For 8 crystals of the CdI2 type, the lattice parameter c and density were calculated with PET-OMAD-S in UPET. The results follow.

| crystal | c (Å) | density (g/cm³) |
|---|---|---|
| Ti2C | 4.8873 | 4.585 |
| MnCo2 | 5.9380 | 9.591 |
| Al2Mo | 2.6876 | 5.569 |
| Ru2Mo | 2.6544 | 11.587 |
| Sc2C | 5.6303 | 3.214 |
| Cu2Au | 6.2693 | 13.193 |
| Mo2C | 4.6223 | 9.205 |
| Al2In | 7.2644 | 4.791 |

No clear relation between lattice parameter c and density is apparent in this table. Al2Mo and Ru2Mo have nearly the same lattice parameter c, 2.6876 Å and 2.6544 Å, but clearly different densities, 5.569 g/cm³ and 11.587 g/cm³.